### Calculated net spin moment per atom and volume per atom for crystals that contain vanadium

For 14 crystals that contain vanadium we have calculated the net spin moment per atom and volume per atom with PBE, using VASP, and the results are collected in the following table. The mean atomic mass in the table is not a result of the calculations but follows directly from the formula.

```
crystal       structure  mean atomic mass (u)  net moment per atom (μB)  volume per atom (Å³)
V2NiP3             C2/m                    42                     0.000                 13.25
V4Co2Si5           Ibam                    42                     0.072                 12.35
VCrO3               R32                    30                     0.000                  9.87
Ti2NbVO8           Pmmm                    31                     0.143                 10.90
ZrVAl              Amm2                    56                     0.000                 17.35
La3V3Tl2C2        P-4m2                   100                     0.569                 21.34
V3Al2NiB          Fd-3m                    39                     0.000                 12.45
Ta2V2Pd9Rh3       P-6m2                   108                     0.090                 14.99
Zr2V12GaPb11      P-6m2                   121                     0.000                 19.31
NbVO4              Imm2                    35                     0.333                 18.08
V2FeB2           Pmc2_1                    36                     0.000                  9.42
Zr3V2Si3           Cmcm                    57                     0.000                 16.99
V3CrO8             C2/m                    28                     0.416                  9.94
Nb2V2Fe2Sn5        Ibam                    90                     0.660                 18.07
```

In most cases, a crystal with a larger volume per atom also has a higher mean atomic mass, though this should be read as a tendency rather than a strict rule. Looking closely, NbVO4 and Ta2V2Pd9Rh3 do not fit the pattern. The volume per atom is 18.08 Å³ for NbVO4 and 14.99 Å³ for Ta2V2Pd9Rh3, while the mean atomic mass is 35 u for NbVO4 and 108 u for Ta2V2Pd9Rh3, so the mean atomic mass of NbVO4 is lower.

The 3 crystals that contain zirconium have a mean volume per atom of 17.88 Å³, while the remaining ones average 13.70 Å³. Of the crystals in the table, La3V3Tl2C2 has the largest volume per atom, 21.34 Å³, and V2FeB2 the smallest, 9.42 Å³.